# Band gap and volume per atom of crystals of space group R3m

None of the values below were measured. The band gap and volume per atom of these 11 crystals of space group R3m were calculated with HSE06 in the unnamed code. The column for mean atomic mass is the exception here: it is read off the formula, not computed.

```
crystal	mean atomic mass (u)	band gap (eV)	volume per atom (Å³)
SrTiO3	37	3.56	11.9
BaSrTi2O6	42	3.84	12.4
K2TaNbO6	45	3.72	12.8
InGaZnO4	45	3.04	11.7
BaTiO3	47	4.11	12.9
Ga4InP5	55	2.01	21.4
MgZnSe2	62	2.69	24.7
In4AsP3	78	1.01	26.4
BaPbO3	79	0.00	15.6
CdHgS2	94	1.08	25.7
SnPb4TeSe4	139	0.63	29.9
```

Where the mean atomic mass is higher, the band gap is mostly smaller. Not every pair fits. With a mean atomic mass of 47 u, BaTiO3 is ahead of SrTiO3 at 37 u, but its band gap of 4.11 eV is larger than the 3.56 eV of SrTiO3. On average, the band gap comes to 3.84 eV for the 3 crystals that contain titanium, and to 1.77 eV for the rest.